## Density and volume per atom of crystals that contain niobium

Below are the density and volume per atom of 9 crystals that contain niobium. Each value was computed with PBE in VASP 6.6.1.

```
crystal  structure  density (g/cm³)  volume per atom (Å³)
LiNbO3        R-3m              4.0                 12.24
CaNb     CsCl type              4.5                 24.78
ZrNbP2      P6/mmm              4.6                 22.27
LaNb2N2     P6/mmm              6.0                 19.51
NbC2        P4/nmm              6.7                  9.66
Nb2WSe5       P3m1              7.2                 21.99
SmNb        P4/nmm              7.9                 25.63
Nb8N         P-62m              8.3                 16.80
Nb3Cr        Fm-3m              8.3                 16.45
```

In this set of crystals, density and volume per atom appear to be unrelated. Density is the mean atomic mass divided by the volume per atom. With the mass in u and the volume in Å³, multiplying the quotient by 1.6605 gives the density in g/cm³. No crystal in the table exceeds the volume per atom of SmNb, which is 25.63 Å³, and none falls below that of NbC2, which is 9.66 Å³.

Volumes calculated with PBE are usually slightly larger than measured ones. The densities are correspondingly slightly too low.